Comparing crystals of space group Cm by mean nearest-neighbour distance, Debye temperature, Young's modulus and bulk modulus

Here we collect 13 crystals of space group Cm and their mean nearest-neighbour distance, Debye temperature, Young's modulus and bulk modulus. Every value was calculated with rigid-ion Morse, using LAMMPS.

| crystal | mean nearest-neighbour distance (Å) | elastic Debye temperature (K) | Young's modulus (GPa) | bulk modulus (GPa) |
|---|---|---|---|---|
| ZrSi2SnO8 | 1.69 | 298.3 | 41.7 | 85.0 |
| Ba2Sr2CaO5 | 2.49 | 337.2 | 95.6 | 70.7 |
| Zn5CoO6 | 1.96 | 381.9 | 104.7 | 144.8 |
| MgCo5O6 | 1.98 | 385.3 | 90.6 | 117.2 |
| MgZn6O7 | 1.96 | 388.2 | 101.8 | 146.9 |
| MgCo3O4 | 1.98 | 391.0 | 89.5 | 117.2 |
| MgZn5O6 | 1.96 | 394.5 | 103.6 | 144.7 |
| MgZnSiO4 | 1.72 | 422.0 | 83.8 | 118.7 |
| Mg2TiSn3O10 | 1.96 | 541.0 | 187.4 | 153.0 |
| Sc2SiGeO7 | 1.73 | 627.1 | 184.7 | 161.7 |
| Mg2ZrTi3O10 | 1.92 | 632.5 | 188.6 | 162.7 |
| Mg2TiSiO6 | 1.76 | 650.5 | 162.2 | 123.0 |
| Mg4Zn3O7 | 2.10 | 711.2 | 264.6 | 177.0 |

On the whole, the Young's modulus and the bulk modulus go up together: a higher Young's modulus tends to come with a higher bulk modulus. Ba2Sr2CaO5 and MgZnSiO4 do not follow this. The Young's modulus of Ba2Sr2CaO5 is higher (95.6 GPa versus 83.8 GPa), but its bulk modulus of 70.7 GPa is lower than the 118.7 GPa of MgZnSiO4. Mg4Zn3O7 comes out with the highest Young's modulus, at 264.6 GPa, while ZrSi2SnO8 has the lowest Young's modulus, at 41.7 GPa.